## Data set: band gaps of crystals of space group P3m1

For 13 crystals of space group P3m1, we report the band gaps as obtained from calculations with PBE+D3, run in Quantum ESPRESSO. Structural relaxation was done in a separate, earlier step with PBE+D3(BJ), and the values here were computed on the resulting structures. Unlike the other columns, the mean atomic mass is not calculated in these runs. It is derived from the formula alone.

```
crystal     band gap (eV)  mean atomic mass (u)
Ga3InSe3S           0.716                 74.12
Mg2BrCl3            4.606                 39.14
GeSeS               0.000                 61.22
Ga3InSe2S2          0.944                 68.26
Bi5SbSe6            0.000                136.71
AlGa2B3Sb6          0.000                 77.45
Ga3InTe4            0.155                104.30
Cd2SbBr             0.000                106.62
BiSbTe2             0.000                146.48
Mg2IBr3             3.026                 69.20
Zn2BrCl3            3.219                 52.84
BiSbS2              0.000                 98.72
Ga2In2SeS3          0.760                 68.03
```

Averaged over the 4 crystals that contain bromine, the band gap is 2.713 eV. For the remaining crystals the mean is 0.286 eV. Across the table, crystals with a larger band gap tend to have a lower mean atomic mass, although the trend is not strict. An example that runs the other way is Ga3InSe3S, whose band gap of 0.716 eV is larger than the 0.000 eV of GeSeS, while its mean atomic mass, 74.12 u, is higher than the 61.22 u found for GeSeS.

Measured band gaps are usually larger than those calculated with PBE+D3.